### Table of change in volume per atom, substitution energy and distance to the site's neighbours: indium-doped crystals

Below are the change in volume per atom, substitution energy and distance to the site's neighbours of 16 indium-doped crystals, all calculated in GPAW 26.7.0 at the PBE+D3(BJ) level.

| crystal | crystal structure | defect | change in volume (%) | substitution energy (eV) | mean distance to neighbours (Å) |
|---|---|---|---|---|---|
| NbWSe4 | P-6m2 | In-doped, cell of 24 atoms | 3.53 | 3.685 | 2.698 |
| WMoS4 | R3m | In-doped, cell of 24 atoms | 2.98 | 5.495 | 2.537 |
| Ga4TeSe2S | P3m1 | In-doped, cell of 32 atoms | 1.04 | 0.439 | 2.707 |
| TaWS4 | P-6m2 | In-doped, cell of 24 atoms | 2.10 | 4.212 | 2.570 |
| NbWTe2Se2 | P-6m2 | In-doped, cell of 24 atoms | 2.17 | 2.599 | 2.922 |
| Ga2SeS | P-6m2 | In-doped, cell of 32 atoms | 1.10 | 0.382 | 2.592 |
| TaMoS4 | P-6m2 | In-doped, cell of 24 atoms | 3.83 | 4.799 | 2.573 |
| TiMoSeS3 | P3m1 | In-doped, cell of 24 atoms | 2.40 | 3.888 | 2.574 |
| MoSeS | P3m1 | In-doped, cell of 36 atoms | 1.89 | 4.419 | 2.720 |
| ZrHfTeSe3 | Pm | In-doped, cell of 24 atoms | 0.65 | 3.227 | 2.804 |
| TiSn3Se8 | P-3m1 | In-doped, cell of 36 atoms | -1.23 | 0.388 | 2.734 |
| ZrSnS4 | P3m1 | In-doped, cell of 24 atoms | -1.07 | 0.837 | 2.611 |
| MoSnS4 | P-6m2 | In-doped, cell of 24 atoms | 0.00 | 0.176 | 2.571 |
| GaS | R-3m | In-doped, cell of 28 atoms | 1.38 | 0.343 | 2.532 |
| HfTe2 | CdI2 type | In-doped, cell of 27 atoms | 1.87 | 2.585 | 2.958 |
| TaSnSe4 | P2/m | In-doped, cell of 24 atoms | -0.05 | 0.009 | 2.759 |

Of all entries, In-doped WMoS4 has the highest substitution energy, at 5.495 eV, while In-doped TaSnSe4 has the lowest, at 0.009 eV. In most pairs of crystals, the one with the higher substitution energy also has the larger change in volume per atom. In-doped ZrSnS4 goes against this: its substitution energy is higher than that of In-doped GaS (0.837 eV against 0.343 eV), yet its change in volume per atom is smaller (-1.07 % against 1.38 %). A further exception concerns In-doped MoSeS and In-doped NbWSe4. Although the substitution energy of In-doped MoSeS is higher (4.419 eV against 3.685 eV), its change in volume per atom is smaller (1.89 % against 3.53 %). The substitution energy hardly separates In-doped Ga2SeS (0.382 eV) from In-doped TiSn3Se8 (0.388 eV), but the change in volume per atom does: 1.10 % against -1.23 %. Mean substitution energy: 0.352 eV for the 4 crystals that contain tin, 3.006 eV for the rest. The energies given are those of neutral defects, taking atoms from or giving them to the pure elements.